The band gaps of 9 crystals that contain oxygen were calculated with r2SCAN in VASP and are tabulated below. Structural relaxation preceded the calculations and was done with PBE. The mean atomic mass is not a calculated result but follows from the chemical formula.

<table>
<tr><th>crystal</th><th>structure</th><th>mean atomic mass (u)</th><th>band gap (eV)</th></tr>
<tr><td>ZnSO4</td><td>F-43m</td><td>26.91</td><td>4.924</td></tr>
<tr><td>YAl2GaO6</td><td>R3</td><td>30.86</td><td>4.797</td></tr>
<tr><td>ZrHfSi2O8</td><td>P2</td><td>37.82</td><td>4.230</td></tr>
<tr><td>Mg2TiGeO6</td><td>R3</td><td>26.51</td><td>3.642</td></tr>
<tr><td>Ti2CO6</td><td>C222</td><td>22.64</td><td>3.486</td></tr>
<tr><td>K2Si2Sn2O7</td><td>P-3m1</td><td>37.21</td><td>2.974</td></tr>
<tr><td>Ta2O5</td><td>Pmmn</td><td>63.13</td><td>2.729</td></tr>
<tr><td>ScPb2BiO6</td><td>P4/mmm</td><td>76.43</td><td>0.166</td></tr>
<tr><td>AgRuSO</td><td>R3m</td><td>64.25</td><td>0.000</td></tr>
</table>

The mean atomic mass broadly runs against the band gap: crystals whose band gap is larger mostly have a lower mean atomic mass. Although the band gap of YAl2GaO6 is larger than that of Ti2CO6 (4.797 eV against 3.486 eV), its mean atomic mass is higher (30.86 u against 22.64 u). AgRuSO has the smallest band gap (0.000 eV), and ZnSO4 the largest (4.924 eV).

Such calculations leave open whether every one of these crystals can be made, and some are known only on paper.